# A table of Debye temperature and Young's modulus for crystals of 5 elements

We calculated the Debye temperature and Young's modulus for 7 crystals of 5 elements and collected the results in the table below. The method was PET-MAD-S 1.6, and the program was UPET. Note for beginners: the mean atomic mass was obtained from the chemical formula alone, not from the calculations.

| crystal | structure | mean atomic mass (u) | elastic Debye temperature (K) | Young's modulus (GPa) |
|---|---|---|---|---|
| AlGa2InBi2As2 | Pm | 106.1 | 229.74 | 70.15 |
| Zn4SiGeSn2N8 | P1 | 44.5 | 546.33 | 223.03 |
| CdCu2SnSe2S2 | C2 | 72.5 | 237.32 | 57.49 |
| Cu3AgHg2Sn2Te8 | C2 | 122.4 | 168.25 | 43.78 |
| CdCu2SnSe2S2 | Pc | 72.5 | 239.44 | 58.51 |
| Ti4NbRuC3N3 | Pm | 38.6 | 721.68 | 354.66 |
| Cd2Cu4Si2TeSe7 | Cm | 76.0 | 218.52 | 50.63 |

- As a rule, a higher Debye temperature went along with a lower mean atomic mass in this table. The rule was a tendency, and it had exceptions.
- The trend did not hold for every pair. AlGa2InBi2As2 had the higher Debye temperature (229.74 K against 218.52 K), yet its mean atomic mass (106.1 u) was higher than that of Cd2Cu4Si2TeSe7 (76.0 u).
- Looking down the Debye temperature column, we found the largest value for Ti4NbRuC3N3 (721.68 K) and the smallest for Cu3AgHg2Sn2Te8 (168.25 K).